# Results for films with (11-20) faces: minimum direct gap and mean nearest-neighbour distance

Listed below are the calculated minimum direct gap and mean nearest-neighbour distance of 17 films with (11-20) faces. All values come from r2SCAN calculations carried out in VASP.

```
crystal,crystal structure,film,minimum direct gap (eV),mean nearest-neighbour distance (Å)
SrZn2P2(11-20),P-3m1,4.0 Å,1.867,2.4691
ScGaN2(11-20),P3m1,10.1 Å,2.273,1.9513
GePb2C(11-20),R3m,4.0 Å,0.642,2.3377
Sn2SbBr(11-20),P-6m2,4.3 Å,0.561,2.9115
Al4SbAsP2(11-20),R3m,8.1 Å,1.517,2.3874
AlTlAsP(11-20),P3m1,12.3 Å,0.792,2.4526
AlGa3InP5(11-20),R3m,3.9 Å,2.432,2.3031
GaAs(11-20),wurtzite,10.2 Å,1.657,2.4314
CdSiSbN(11-20),P3m1,7.8 Å,1.304,2.0200
InAlN2(11-20),P3m1,6.6 Å,1.223,1.9264
GaAlAs2(11-20),R3m,4.0 Å,2.268,2.3858
Ga3In2As4P(11-20),R3m,6.1 Å,0.924,2.4471
CuRhO2(11-20),R-3m,9.2 Å,0.274,1.8732
AlAs(11-20),wurtzite,18.0 Å,1.998,2.4375
Li2S(11-20),P6_3/mmc,5.8 Å,3.567,2.2966
B2PN(11-20),R3m,7.2 Å,1.215,1.6317
AlSb(11-20),wurtzite,6.5 Å,1.205,2.6533
```

There is no clear tendency linking the mean nearest-neighbour distance to the minimum direct gap here. Among these crystals, the mean nearest-neighbour distance of Sn2SbBr(11-20) is the largest, at 2.9115 Å. That of B2PN(11-20) is the smallest, at 1.6317 Å.